The table below lists the surface energy and work function of 9 films with (11-20) faces that contain titanium, all of which were calculated with PBE in GPAW.

```
crystal             crystal structure    film  surface energy (J/m²)  work function (eV)
TiNbC(11-20)                     P3m1   7.7 Å                    2.7               3.279
TiAl(11-20)                   WC type  10.1 Å                    1.5               3.442
TiS(11-20)                    WC type  11.4 Å                    1.7               3.640
TiAlCu(11-20)                    P3m1   5.6 Å                    1.4               3.727
Ti3Pt3SiGe2(11-20)               P3m1   4.2 Å                    1.8               4.053
TiSi3C4(11-20)                   P3m1   4.7 Å                    2.3               4.610
Ti(11-20)                         hcp   8.8 Å                    1.9               3.214
ZrTiGe2(11-20)                  P-6m2   5.9 Å                    1.7               4.023
TiMoN2(11-20)                   P-6m2   8.7 Å                    2.0               3.994
```

At 2.7 J/m², the surface energy of TiNbC(11-20) is the highest in the table, whereas TiAlCu(11-20) has the lowest surface energy, with 1.4 J/m². Comparing the surface energy with the work function, no clear relation between the two can be seen for these crystals.